# Films that contain chromium: mean nearest-neighbour distance, net spin moment per atom and work function

Calculation setup: PBE, code unnamed. The table gives mean nearest-neighbour distance, net spin moment per atom and work function for 9 films that contain chromium.

| crystal | crystal structure | film | mean nearest-neighbour distance (Å) | net moment per atom (μB) | work function (eV) |
|---|---|---|---|---|---|
| MnCrAlSb(001) | P2_1 | 5.0 Å | 2.635 | 1.66 | 4.155 |
| CrSb2(010) | Pnnm | 10.3 Å | 2.735 | 1.06 | 4.662 |
| Cr3Te4(001) | C2/m | 6.1 Å | 2.562 | 0.80 | 4.783 |
| CrCoSi2(100) | P2_1 | 4.6 Å | 2.266 | 0.77 | 4.827 |
| CrAgTe2(11-20) | R3m | 6.2 Å | 2.693 | 0.75 | 4.863 |
| NaCr2S4(110) | P2/m | 6.0 Å | 2.336 | 0.71 | 4.818 |
| Cr2Ni5Mo3Si5(110) | – | 10 Å, Cr at the surface | 2.354 | 0.62 | 4.533 |
| CrCo2Si(110) | Heusler | 6.0 Å | 2.373 | 0.54 | 4.701 |
| ZrHfCrN3(110) | I4mm | 4.5 Å | 2.131 | 0.45 | 2.655 |

- Sorting by mean nearest-neighbour distance roughly sorts by net spin moment per atom as well, with a larger mean nearest-neighbour distance usually meaning a larger net spin moment per atom.
- CrCo2Si(110) and CrCoSi2(100) do not fit the tendency. The mean nearest-neighbour distance of CrCo2Si(110) is larger (2.373 Å against 2.266 Å), while its net spin moment per atom is smaller (0.54 μB against 0.77 μB).
- Mean nearest-neighbour distance ranges from 2.131 Å for ZrHfCrN3(110) to 2.735 Å for CrSb2(010).